We ran LDA calculations in VASP on 11 crystals that contain yttrium and collected their band gaps in the table below. We did not relax the structures again here. They come from an earlier relaxation with PBE. The mean atomic mass is not a calculated result. It follows directly from the formula.

```
crystal	mean atomic mass (u)	band gap (eV)
NaYO2 (R-3m)	36.0	4.1
Y2O3 (P-3m1)	45.2	4.0
LaYO3 (P3m1)	55.2	3.9
Y2O3 (C2/m)	45.2	3.9
YAlO3 (cubic perovskite)	32.8	2.7
Y2Al3BN6 (Cm)	29.5	2.2
YScAlInN4 (Cm)	41.5	1.6
YB12 (Fm-3m)	16.8	0.0
YO (rock salt)	52.5	0.0
Y2C (R-3m)	63.3	0.0
YFeCu (Imma)	69.4	0.0
```

If we take only the 6 crystals that contain oxygen, the band gap averages 3.1 eV. Over the remaining crystals it averages 0.8 eV. As far as this table goes, the band gap and the mean atomic mass are not related in any obvious way.